Computed density and mean nearest-neighbour distance, crystals that contain tin

Listed below are 17 crystals that contain tin with their density and mean nearest-neighbour distance. All values were calculated with CHGNet 0.3.0, using the chgnet package.

```
crystal,structure,density (g/cm³),mean nearest-neighbour distance (Å)
Hf3SnO8,Cmmm,9.86,2.20
CuAuSn2,P3m1,9.60,2.70
CuAg2Sn,Pmn2_1,9.31,2.86
NbSnPb2O6,P4/mmm,8.47,2.21
Mn3Fe3GeSn,P-6m2,8.47,2.52
SnO2,P4_2/nmc,7.03,2.06
La2CoSnO6,Fm-3m,7.00,2.18
SnPbTe2,Pmm2,6.97,3.13
Ti2SnPbO6,R32,6.96,2.10
SnPb3S4,Cmmm,6.77,2.98
SrSnO3,Pnma,6.14,2.18
Sn5Te3SeS,I4mm,5.84,2.92
BaSnSO2,P4/mmm,5.73,2.39
HfSnTe4,I-4,5.37,2.76
Ge9Sn,Imm2,5.12,2.51
MgSnPbBr6,P312,4.72,2.77
Si3SnO8,P3,2.54,1.65
```

There is no clear relation between the density and the mean nearest-neighbour distance in this table. Hf3SnO8 has the highest density in the table, at 9.86 g/cm³, and Si3SnO8 the lowest, at 2.54 g/cm³.